Calculated formation energy and minimum direct gap of crystals that contain chlorine

Each row gives the calculated formation energy and minimum direct gap for one of 11 crystals that contain chlorine. The calculations used r2SCAN+D3(BJ), run in VASP 6.6.1.

| crystal | structure | formation energy (eV/atom) | minimum direct gap (eV) |
|---|---|---|---|
| LiCl | zinc blende | -2.125 | 6.9 |
| CaMg2Cl6 | C2/m | -2.372 | 5.7 |
| AgCl | rock salt | -0.636 | 3.6 |
| CdCl2 | P-4m2 | -1.276 | 3.4 |
| Na2CaH2Cl2 | P4/mmm | -1.301 | 3.2 |
| LiBiSCl2 | Cmcm | -1.323 | 2.8 |
| BeCl2 | fluorite | -0.522 | 2.5 |
| AgBiPCl | R3m | -0.290 | 1.5 |
| TaI2Cl2 | Immm | -1.237 | 1.4 |
| H5SeC9ClO | P-1 | -0.124 | 1.3 |
| Mg2PCl | R3m | -1.012 | 0.6 |

The highest formation energy in the table belongs to H5SeC9ClO (-0.124 eV/atom), the lowest to CaMg2Cl6 (-2.372 eV/atom). The minimum direct gap and the formation energy broadly move in opposite directions across the table. Compare AgCl and LiBiSCl2. The minimum direct gap is larger for AgCl (3.6 eV) than for LiBiSCl2 (2.8 eV), while the formation energy is higher for AgCl (-0.636 eV/atom) than for LiBiSCl2 (-1.323 eV/atom). Likewise, the minimum direct gap of AgBiPCl is larger than that of Mg2PCl (1.5 eV against 0.6 eV), but its formation energy, at -0.290 eV/atom, is higher than that of Mg2PCl (-1.012 eV/atom).